# A table of defect formation energy and maximum atomic spin moment for hydrogen interstitials

This table gives calculated defect formation energy and maximum atomic spin moment for 8 hydrogen interstitials. The calculations used PBEsol and were run in GPAW.

\begin{tabular}{lrrrr}
\hline
crystal & crystal structure & defect & defect formation energy (eV) & max. spin moment of an atom (μB) \\
\hline
Co2Ir & CdI2 type & H interstitial, cell of 28 atoms & -0.239 & 1.67 \\
FePt & P4/mmm & H interstitial, cell of 33 atoms & 0.307 & 2.76 \\
Mg2MnB6 & C2/m & H interstitial, cell of 28 atoms & 0.778 & 1.98 \\
CrF3 & R-3c & H interstitial, cell of 33 atoms & 1.155 & 2.90 \\
Li2S & antifluorite & H interstitial, cell of 49 atoms & 1.925 & 0.18 \\
Hf3TiO8 & I-42m & H interstitial, cell of 25 atoms & 1.987 & 0.46 \\
CaF2 & I4/mmm & H interstitial, +1.5\% biaxial strain in the (001) plane, cell of 25 atoms & 2.469 & 0.24 \\
AlN & wurtzite & H interstitial, cell of 49 atoms & 2.669 & 0.18 \\
\hline
\end{tabular}

On the whole, the maximum atomic spin moment drops as the defect formation energy rises, though not in every case. The H interstitial in CrF3 and the H interstitial in Co2Ir are an exception. The H interstitial in CrF3 has a higher defect formation energy than the H interstitial in Co2Ir (1.155 eV and -0.239 eV), but a larger maximum atomic spin moment (2.90 μB and 1.67 μB). All defects here are neutral, and their energies assume atoms are exchanged with the pure elements.